## Crystals that contain aluminium: minimum direct gaps

The table below lists the minimum direct gaps of 7 crystals that contain aluminium, calculated with WC in ABINIT 10.8.3. The crystal structures were relaxed with PBE before these calculations. The mean atomic mass in the table is not a calculated result. It follows directly from the formula.

| crystal | minimum direct gap (eV) | mean atomic mass (u) |
|---|---|---|
| ScAlGa2O6 (R3) | 3.854 | 30.74 |
| Sr2NbAlO6 (P4/mmm) | 1.117 | 39.11 |
| AlSb (zinc blende) | 1.200 | 74.37 |
| AlGaIn2N4 (Cm) | 0.699 | 47.80 |
| ZrAl2PbO6 (R32) | 2.870 | 44.84 |
| Sc2AlBiO6 (R3) | 2.593 | 42.19 |
| Al4P3N (R3m) | 0.340 | 26.86 |

The largest minimum direct gap belongs to ScAlGa2O6, and the smallest to Al4P3N. Sorting the crystals by mean atomic mass does not bring any clear order into the minimum direct gap. On average, the minimum direct gap comes to 2.609 eV for the 4 crystals that contain oxygen and to 0.746 eV for the remaining ones.

Not every crystal here has necessarily been made. Calculations like these cannot tell which ones can be, and some exist only on paper.